This table gives calculated values, not measured ones: the mean nearest-neighbour distance and lattice parameter b of 20 crystals of space group P2/m, obtained with rev-vdW-DF2 in CP2K.

| crystal | mean nearest-neighbour distance (Å) | b (Å) |
|---|---|---|
| HfTiNb2N4 | 2.1712 | 3.10 |
| TaPtS4 | 2.4384 | 3.51 |
| HfPtS4 | 2.4536 | 3.60 |
| ZrPtS4 | 2.4630 | 3.62 |
| TiPtSe2S2 | 2.4705 | 3.56 |
| TiSnS4 | 2.4806 | 3.57 |
| TaSnS4 | 2.4944 | 3.57 |
| ZrHf3S8 | 2.5343 | 3.61 |
| HfPtSe4 | 2.5937 | 3.77 |
| HfTaSe4 | 2.6252 | 3.60 |
| ZrSnSe2S2 | 2.6457 | 3.76 |
| ScTaBi2Cl2 | 2.6755 | 3.26 |
| AgW3 | 2.6892 | 4.53 |
| SrCaBrN | 2.6894 | 3.83 |
| Sc4Te3Se3 | 2.7244 | 3.99 |
| Zr4Si3Ge | 2.7324 | 3.96 |
| HfPtTe4 | 2.7942 | 4.04 |
| WSnTe4 | 2.7954 | 3.80 |
| HfPdTe4 | 2.8047 | 4.05 |
| Sn4Te2SeS | 3.0586 | 4.40 |

A larger mean nearest-neighbour distance tends to go with a larger lattice parameter b in this table. ScTaBi2Cl2 departs from this tendency: its mean nearest-neighbour distance is larger than that of ZrPtS4 (2.6755 Å against 2.4630 Å), yet its lattice parameter b is smaller (3.26 Å against 3.62 Å). The largest mean nearest-neighbour distance belongs to Sn4Te2SeS (3.0586 Å), the smallest to HfTiNb2N4 (2.1712 Å).